**Calculated values of maximum atomic spin moment and maximum gap near the Fermi level for point defects in crystals that contain zinc**

Calculations with PBEsol, performed in SIESTA, yield the maximum atomic spin moment and maximum gap near the Fermi level of the 8 point defects in crystals that contain zinc listed below. All calculations use structures relaxed beforehand with PBE.

```
crystal   crystal structure                        defect  max. spin moment of an atom (μB)  max. gap near the Fermi level (eV)
MgZnSe2                P3m1  Zn vacancy, cell of 35 atoms                              0.36                                1.61
Zn4TeSe3              P-43m    In-doped, cell of 32 atoms                              0.25                                0.64
ZnGeO3                  R-3                       12.5% B                              0.22                                1.80
ZnAl2Se4                I-4  Zn vacancy, cell of 34 atoms                              0.35                                1.98
Mg5ZnO6                C2/m     N-doped, cell of 24 atoms                              0.60                                2.53
MgZnO2                 P3m1                       4.17% N                              0.50                                1.14
MgZn2O3              Cmc2_1  Mg vacancy, cell of 23 atoms                              0.41                                1.53
ZnS                wurtzite                      12.5% Fe                              3.43                                0.69
```

The maximum gap near the Fermi level gives no reliable indication of the maximum atomic spin moment in this set. With respect to the maximum atomic spin moment, the extremes are ZnS with 12.5% Fe at 3.43 μB and ZnGeO3 with 12.5% B at 0.22 μB.